# Table of mean nearest-neighbour distance and band gap: crystals that contain sulfur

The table below lists the mean nearest-neighbour distance and band gap of 8 crystals that contain sulfur, all calculated with PBEsol in VASP 6.6.1.

\begin{tabular}{lrr}
\hline
crystal & mean nearest-neighbour distance (Å) & band gap (eV) \\
\hline
MgS2 (P6\_3/mmc) & 2.2532 & 0.9 \\
Co3Sn2SeS (R3m) & 2.3004 & 0.0 \\
TaNbV2S8 (Immm) & 2.3286 & 0.0 \\
SnS2 (rutile) & 2.5143 & 0.0 \\
Sr3Sc2S6 (I4/mmm) & 2.5569 & 1.1 \\
SrHfS3 (P4mm) & 2.5589 & 0.6 \\
La4Se3SO2 (Pmc2\_1) & 2.5869 & 1.7 \\
Ba2SeS (R-3m) & 3.2020 & 1.9 \\
\hline
\end{tabular}

On the whole, mean nearest-neighbour distance and band gap rise together here: a larger mean nearest-neighbour distance usually comes with a larger band gap. The trend does not hold for SnS2 and MgS2. SnS2 has a larger mean nearest-neighbour distance than MgS2 (2.5143 Å and 2.2532 Å). Its band gap of 0.0 eV is still smaller than the 0.9 eV of MgS2. Although SrHfS3 and La4Se3SO2 match closely in mean nearest-neighbour distance, at 2.5589 Å and 2.5869 Å, they differ clearly in band gap, at 0.6 eV and 1.7 eV. The mean band gap is 1.2 eV for the 3 crystals that contain selenium and 0.5 eV for all the others. As is usual for PBEsol, the calculated band gaps are likely somewhat smaller than measured ones. These calculations cover properties, not whether a crystal can be made, and some of the crystals listed are purely hypothetical.